### Elastic constant C13, bulk modulus, minimum optical phonon frequency and effective electron mass for a set of crystals of four elements

I ran PBE calculations in VASP for 21 crystals of four elements, and the table below gives the elastic constant C13, bulk modulus, minimum optical phonon frequency and effective electron mass that came out of them.

\begin{tabular}{lrrrr}
\hline
crystal & C13 (GPa) & bulk modulus (GPa) & min. optical phonon at Γ (cm⁻¹) & electron mass (mₑ) \\
\hline
LaY2ScO6 (R3) & 87 & 134 & 120 & 0.922 \\
Li2WGeO6 (R-3) & 107 & 162 & -60 & 0.831 \\
CsLiTeO4 (I-4) & 13 & 23 & 62 & 0.775 \\
SrNbAsO6 (P312) & 49 & 98 & 43 & 0.663 \\
TaPb2BiO6 (R-3) & 69 & 104 & 32 & 0.645 \\
ScAlCu2O4 (P-3m1) & 95 & 146 & 57 & 0.584 \\
Sr2ZrHfO6 (P4/mmm) & 74 & 158 & -155 & 0.520 \\
AlGaB2N4 (P3m1) & 101 & 235 & 135 & 0.483 \\
LaAl2BiO6 (P4/mmm) & 127 & 191 & -119 & 0.423 \\
LaTaGe2O8 (I-4m2) & 113 & 165 & 75 & 0.410 \\
AlB2PN2 (I-4m2) & 127 & 207 & 277 & 0.358 \\
RbScZnN2 (P-4m2) & 14 & 52 & 51 & 0.282 \\
Mg2ZrSnO6 (P4/mmm) & 79 & 156 & -297 & 0.257 \\
Mg2Zn3CdO6 (P3m1) & 94 & 153 & 55 & 0.214 \\
Al2Ga3InN6 (P-4m2) & 132 & 168 & 92 & 0.190 \\
Zn2BeSeS2 (P3m1) & 39 & 70 & 57 & 0.185 \\
Al3GaSb2P2 (P-4m2) & 46 & 63 & 50 & 0.144 \\
AlInCu2Se4 (P-3m1) & 36 & 52 & 11 & 0.130 \\
Mg2ZnHgTe4 (R3m) & 23 & 36 & 21 & 0.074 \\
Al2In4As3P3 (P3m1) & 30 & 60 & 33 & 0.048 \\
AlIn2As2P (I-4m2) & 44 & 58 & 58 & 0.038 \\
\hline
\end{tabular}

The elastic constant C13 ranges from 13 GPa for CsLiTeO4 up to 132 GPa for Al2Ga3InN6. The elastic constant C13 follows the bulk modulus fairly well, in the sense that crystals whose bulk modulus is higher mostly have a higher elastic constant C13 too.

An example that does not follow the pattern is Sr2ZrHfO6, whose bulk modulus of 158 GPa exceeds the 146 GPa of ScAlCu2O4, while the elastic constant C13 of Sr2ZrHfO6 (74 GPa) is lower than that of ScAlCu2O4 (95 GPa). I also found AlGaB2N4 and Al2Ga3InN6 running the other way. The bulk modulus of AlGaB2N4 is higher than that of Al2Ga3InN6, 235 GPa versus 168 GPa, and yet the elastic constant C13 of AlGaB2N4 is lower, at 101 GPa versus 132 GPa. Averaged over the 3 crystals that contain lanthanum, the elastic constant C13 is 109 GPa, compared with 65 GPa for the rest.

The phonon frequencies below follow the usual convention, so a negative value stands for an imaginary frequency. Any such value tells us the structure is not stable as it stands.